# Calculated work function, maximum atomic spin moment and mean nearest-neighbour distance: films that contain vanadium

Here you find 8 films that contain vanadium. For each of them, the work function, maximum atomic spin moment and mean nearest-neighbour distance were calculated with PBE in VASP, and the table shows the results.

```
crystal           crystal structure                    film  work function (eV)  max. spin moment of an atom (μB)  mean nearest-neighbour distance (Å)
Ta4V2C3(10-10)                    –   8 Å, V at the surface                3.36                               1.3                               2.1149
HfVO4(010)                     Cmmm                  10.0 Å                4.99                               1.3                               1.9508
Hf3V2W5C5(11-20)                  –   8 Å, V at the surface                3.83                               0.8                               2.0931
VO2(100)                   P4_2/mnm                   9.2 Å                5.77                               1.4                               1.8430
VMnO4(100)                        –  10 Å, O at the surface                6.45                               3.6                               1.8514
VAu4(110)                      I4/m                  13.8 Å                4.88                               2.1                               2.8136
Sr2VO4(001)                  I4/mmm                  12.8 Å                1.89                               0.7                               2.1285
Ta3V2W5(100)                      –   8 Å, V at the surface                3.66                               1.3                               2.6757
```

The maximum atomic spin moment ranges from 0.7 μB for Sr2VO4(001) to 3.6 μB for VMnO4(100). Crystals with a larger maximum atomic spin moment tend to have a larger work function as well. One exception is Ta4V2C3(10-10), whose maximum atomic spin moment of 1.3 μB is larger than the 0.8 μB of Hf3V2W5C5(11-20), whilst its work function, 3.36 eV, is smaller than 3.83 eV.